# Calculated minimum direct gaps of crystals of three elements

Calculations with PBEsol, run in FLEUR MaX-R8.1, supply the minimum direct gaps of the 8 crystals of three elements in the table. Before these calculations, the crystal structures had been relaxed with r2SCAN. The mean atomic mass in the table follows from the formula and not from the calculations.

```
crystal          structure  mean atomic mass (u)  minimum direct gap (eV)
Pb5Te4Se            I4/mmm                   163                     0.49
Pb3Te2Se             P-3m1                   159                     0.60
CaMg2Bi2             P-3m1                   101                     0.47
Ba2HfS4             I4/mmm                    83                     0.90
CsCdF3    cubic perovskite                    60                     4.30
Al3As2P              I-4m2                    44                     1.72
ZrTiO4                R-3m                    34                     1.82
MgSiN2                P3m1                    20                     1.68
```

At the top of the range in minimum direct gap stands CsCdF3 with 4.30 eV. At the bottom stands CaMg2Bi2 with 0.47 eV. As a rule, the crystals with the higher mean atomic mass show the smaller minimum direct gap. One exception involves CsCdF3 and MgSiN2. Although CsCdF3 has the higher mean atomic mass, with 60 u against 20 u, its minimum direct gap of 4.30 eV is larger than that of MgSiN2, 1.68 eV.